This table gives calculated values of the outward shift of the neighbours and defect formation energy for 8 point defects in crystals that contain aluminium. All values come from PBEsol calculations run in VASP 6.6.1.

\begin{tabular}{lrrrr}
\hline
crystal & crystal structure & defect & mean outward shift of neighbours (Å) & defect formation energy (eV) \\
\hline
GaAlP2 & Cm & P vacancy (site 3 of 6), cell of 35 atoms & -0.224 & 3.8 \\
Al3Cu2Ir & Cmmm & Al vacancy (8-fold site), cell of 23 atoms & -0.106 & 1.5 \\
Sc3Al2N5 & C2/m & Al-on-Sc antisite (site 1 of 2), cell of 30 atoms & -0.073 & 1.6 \\
Al8Te4SeS3 & – & Se-on-Te antisite (site 1 of 2), sheet, cell of 32 atoms & -0.066 & -1.0 \\
NbAl6W & P4/mmm & Al vacancy (next to 8 Al and 4 W), cell of 31 atoms & -0.025 & 0.5 \\
Al3Pt2 & P-3m1 & Pt-on-Al antisite (11-fold site), cell of 45 atoms & -0.011 & -0.1 \\
Ti4Nb3Al9 & P4/mmm & Al-on-Ti antisite (site 3 of 3), cell of 32 atoms & -0.007 & 0.6 \\
Al5AsP4 & I-4 & Al-on-As antisite, cell of 40 atoms & 0.112 & 4.0 \\
\hline
\end{tabular}

For these crystals, knowing the outward shift of the neighbours tells you little about the defect formation energy. The outward shift of the neighbours ranges from -0.224 Å for the P vacancy in GaAlP2 to 0.112 Å for the Al-on-As antisite in Al5AsP4.

Each defect is neutral. Atoms added or removed are exchanged with the pure elements, and the energies are given on that basis.